For 21 crystals of space group I4/mmm, volumes per atom were calculated with the unnamed code at the PBE level, and the results are collected below. Mean atomic masses were taken from the formulas, not from the calculations.

\begin{tabular}{lrr}
\hline
crystal & volume per atom (Å³) & mean atomic mass (u) \\
\hline
HfH2 & 8.8 & 60 \\
CsAs2 & 29.1 & 94 \\
Cs3Cu & 65.8 & 116 \\
YF4 & 17.4 & 33 \\
Zn2BeO3 & 12.6 & 31 \\
NaCl & 23.1 & 29 \\
YSe3 & 24.1 & 81 \\
RhC3 & 8.6 & 35 \\
W3Bi & 18.0 & 190 \\
Na & 37.0 & 23 \\
Ti6Ge & 18.1 & 51 \\
Pd2Re & 15.0 & 133 \\
MgTl2O2 & 29.9 & 93 \\
Na2H & 28.0 & 16 \\
Mg3CdS4 & 18.7 & 39 \\
Cd & 23.2 & 112 \\
Ta2W3 & 16.8 & 183 \\
YbCr2Ge2 & 17.6 & 84 \\
B3O & 8.4 & 12 \\
PdSn2S4 & 22.1 & 67 \\
HgRu2Ge2 & 16.9 & 110 \\
\hline
\end{tabular}

Among these crystals, Cs3Cu has the largest volume per atom (65.8 Å³) and B3O the smallest (8.4 Å³). Here, volume per atom seems unrelated to mean atomic mass.